**Maximum atomic spin moment and density of states near the Fermi level of crystals of two elements**

Using VASP at the MS2 level, we obtained the maximum atomic spin moment and density of states near the Fermi level of 9 crystals of two elements, as listed below. For the geometries, we relied on an earlier relaxation with r2SCAN. The mean atomic mass is not a calculated quantity but follows directly from the chemical formula.

| crystal | structure | mean atomic mass (u) | max. spin moment of an atom (μB) | DOS within 0.2 eV of the Fermi level (states/eV per atom) |
|---|---|---|---|---|
| FeTe | NiAs type | 91.72 | 2.4 | 1.0 |
| TiHg | P4/nmm | 124.23 | 0.4 | 0.7 |
| Ag2Mo | Immm | 103.90 | 0.6 | 0.7 |
| FeNi3 | Cu3Au type | 57.98 | 3.1 | 0.6 |
| CoCu4 | R-3m | 62.62 | 1.9 | 0.4 |
| VO2 | P4_2/mnm | 27.65 | 1.1 | 0.4 |
| VO2 | rutile | 27.65 | 1.1 | 0.4 |
| CoSi | Pmmn | 43.51 | 0.7 | 0.3 |
| MoO2 | P4_2/mnm | 42.65 | 1.8 | 0.2 |

The maximum atomic spin moment and the mean atomic mass do not appear to be related in any systematic way here. Among the crystals listed, the largest maximum atomic spin moment is found for FeNi3, at 3.1 μB, while TiHg has the smallest, at 0.4 μB.